**Calculated Young's modulus and transverse speed of sound of crystals that contain titanium**

Each row of the table is one of 14 crystals that contain titanium, with its Young's modulus and transverse speed of sound as obtained from PET-OMat-S calculations in UPET. It should be kept in mind that some of these crystals exist only on paper, and calculations of this kind cannot show whether all of them can be made.

```json
[
  {"crystal": "KBaTi2O6 (Fm-3m)", "Young's modulus (GPa)": 228.62, "transverse speed of sound (km/s)": 4.39},
  {"crystal": "TiV2Cr2N5 (C2/m)", "Young's modulus (GPa)": 290.67, "transverse speed of sound (km/s)": 4.30},
  {"crystal": "NaLiTi2O4 (C2/m)", "Young's modulus (GPa)": 172.68, "transverse speed of sound (km/s)": 4.23},
  {"crystal": "MgTi4NiO8 (F-43m)", "Young's modulus (GPa)": 147.52, "transverse speed of sound (km/s)": 3.59},
  {"crystal": "Ti2TaIrO8 (Pmmm)", "Young's modulus (GPa)": 247.26, "transverse speed of sound (km/s)": 3.56},
  {"crystal": "Y4Ti2MnCuO12 (P-1)", "Young's modulus (GPa)": 170.08, "transverse speed of sound (km/s)": 3.47},
  {"crystal": "TiZn2 (cubic Laves)", "Young's modulus (GPa)": 158.82, "transverse speed of sound (km/s)": 3.14},
  {"crystal": "TiAlCoCu (P4mm)", "Young's modulus (GPa)": 152.26, "transverse speed of sound (km/s)": 3.05},
  {"crystal": "Ti3Mn3InP (Amm2)", "Young's modulus (GPa)": 142.10, "transverse speed of sound (km/s)": 2.84},
  {"crystal": "TiAlCu6 (Pmm2)", "Young's modulus (GPa)": 126.93, "transverse speed of sound (km/s)": 2.51},
  {"crystal": "Ti2CoCuSn2 (P3m1)", "Young's modulus (GPa)": 113.51, "transverse speed of sound (km/s)": 2.42},
  {"crystal": "TiTaNb2Co4 (Amm2)", "Young's modulus (GPa)": 143.67, "transverse speed of sound (km/s)": 2.33},
  {"crystal": "CsTi2P2 (I4/mmm)", "Young's modulus (GPa)": 38.98, "transverse speed of sound (km/s)": 2.06},
  {"crystal": "TiIrGe2 (Pmn2_1)", "Young's modulus (GPa)": 109.83, "transverse speed of sound (km/s)": 2.03}
]
```

- Of the crystals in the table, TiV2Cr2N5 has the highest Young's modulus, at 290.67 GPa, and CsTi2P2 has the lowest, at 38.98 GPa.
- As a general tendency, the transverse speed of sound and the Young's modulus rise together: crystals whose transverse speed of sound is higher usually have a higher Young's modulus.
- This does not hold for NaLiTi2O4 and Ti2TaIrO8. Although NaLiTi2O4 has the higher transverse speed of sound of the two (4.23 km/s against 3.56 km/s), its Young's modulus is lower, at 172.68 GPa against 247.26 GPa.